Results for crystals of space group Pmm2: band gap and effective electron mass

This section reports band gap and effective electron mass of 6 crystals of space group Pmm2, computed with LAK in VASP 6.6.1. The crystal structures had been relaxed with PBE before these calculations.

| crystal | band gap (eV) | electron mass (mₑ) |
|---|---|---|
| LiHf2AlO6 | 2.9 | 0.5 |
| KLiTa2O6 | 2.8 | 0.5 |
| LiZr2AlO6 | 2.8 | 0.6 |
| ScTaSn2O6 | 2.1 | 0.4 |
| Al2In2Sb2AsP | 0.7 | 0.1 |
| LiAlSn2O6 | 0.5 | 0.3 |

Crystals with a larger effective electron mass tend to have a larger band gap as well, though not in every case. LiZr2AlO6 and LiHf2AlO6 do not follow this tendency. LiZr2AlO6 has the larger effective electron mass (0.6 mₑ against 0.5 mₑ), but its band gap (2.8 eV) is smaller than that of LiHf2AlO6 (2.9 eV).